We computed the band gaps of 11 crystals that contain aluminium at the PBEsol level in CP2K, and the table gathers the values. Before the calculations reported here, each structure was relaxed with PBE. The mean atomic mass needs no calculation beyond the formula of each crystal. Calculations with PBEsol usually give band gaps below the measured values. Calculations of this kind do not tell us whether all of these crystals can be made, and some of them exist only on paper.

```
crystal     structure  band gap (eV)  mean atomic mass (u)
AlAg6Bi          Pmm2          0.000                 110.4
TaAl5CuW       P4/mmm          0.000                  70.4
Al6CuPt2        P-3m1          0.000                  68.4
Al4NiRhRu2       R-3m          0.000                  59.0
NbAlFe2       Heusler          0.220                  57.9
Al2NiCuRu        I4mm          0.000                  55.5
Al2CdS4           I-4          2.537                  42.1
AlAgO2           R-3m          1.298                  41.7
GaAlN2         Pca2_1          2.815                  31.2
ScAl2GaN4        P4mm          0.715                  28.1
ScAlN2           C2/m          1.454                  25.0
```

Al2CdS4 and AlAgO2 have almost the same mean atomic mass (42.1 u and 41.7 u) but a clearly different band gap: 2.537 eV against 1.298 eV. Crystals with a higher mean atomic mass tend to have a smaller band gap, though not necessarily without exceptions.

One exception is given by Al2CdS4 and ScAl2GaN4: the mean atomic mass is higher for Al2CdS4 (42.1 u) than for ScAl2GaN4 (28.1 u), while the band gap is larger for Al2CdS4 (2.537 eV) than for ScAl2GaN4 (0.715 eV). Averaged over the 3 crystals that contain nitrogen, the band gap is 1.661 eV. For the remaining crystals it is 0.507 eV.